# Volumes per atom for crystals of space group I-4

This table collects 10 crystals of space group I-4 together with their volumes per atom. The values come from calculations with vdW-DF3-opt2, run in Quantum ESPRESSO. Unlike the other columns, the mean atomic mass is not calculated from the crystal structure but from the formula alone. A word of caution: whether all of these crystals can be made is not something these calculations can show. Some of them are only on paper.

| crystal | mean atomic mass (u) | volume per atom (Å³) |
|---|---|---|
| GaInCdSiAs4 | 78.09 | 25.14 |
| MgZnGaAgS4 | 49.44 | 21.29 |
| Si5SnN8 | 26.51 | 10.56 |
| Cu2HgSnS4 | 71.83 | 21.45 |
| MgCu2SnS4 | 49.79 | 20.68 |
| HfSi5N8 | 30.78 | 10.61 |
| Mg2SiGeAs4 | 56.13 | 24.45 |
| ZrSi5N8 | 24.55 | 10.64 |
| Si5GeN8 | 23.22 | 9.99 |
| Cd4TeSeS2 | 90.04 | 28.57 |

The volume per atom runs from 9.99 Å³ for Si5GeN8 up to 28.57 Å³ for Cd4TeSeS2. There is a tendency here: a larger volume per atom usually goes along with a higher mean atomic mass.

MgZnGaAgS4 and MgCu2SnS4 go against this. With 21.29 Å³, MgZnGaAgS4 has the larger volume per atom (for MgCu2SnS4 it is 20.68 Å³), but the mean atomic mass of MgZnGaAgS4, 49.44 u, is lower than that of MgCu2SnS4, 49.79 u. If you take only the 4 crystals that contain nitrogen, their volume per atom averages 10.45 Å³, compared with 23.60 Å³ for the rest.